Calculated lattice parameter b and formation energy of crystals of space group Pmmn that contain fluorine

Below are lattice parameter b and formation energy of 12 crystals of space group Pmmn that contain fluorine, calculated with PBE+U using VASP 6.6.1.

| crystal | b (Å) | formation energy (eV/atom) |
|---|---|---|
| K2VF7 | 5.77 | −2.98 |
| EuAlClF4 | 5.91 | −3.68 |
| Rb2VF7 | 5.98 | −2.97 |
| CsRbVF7 | 6.11 | −2.98 |
| RbNiF4 | 7.66 | −2.35 |
| RbKCo2F8 | 7.76 | −2.57 |
| RbKFe2F8 | 7.77 | −2.85 |
| KVF4 | 7.77 | −3.22 |
| RbKV2F8 | 7.81 | −3.23 |
| RbFeF4 | 7.81 | −2.85 |
| CsVF4 | 7.96 | −3.23 |
| VAuF4 | 8.94 | −2.34 |

The highest formation energy in the table belongs to VAuF4, at −2.34 eV/atom, and the lowest to EuAlClF4, at −3.68 eV/atom. Sorting the table by lattice parameter b leaves the formation energy without any clear pattern. The lattice parameter b barely separates RbKCo2F8 (7.76 Å) from KVF4 (7.77 Å), whereas the formation energy does: −2.57 eV/atom against −3.22 eV/atom.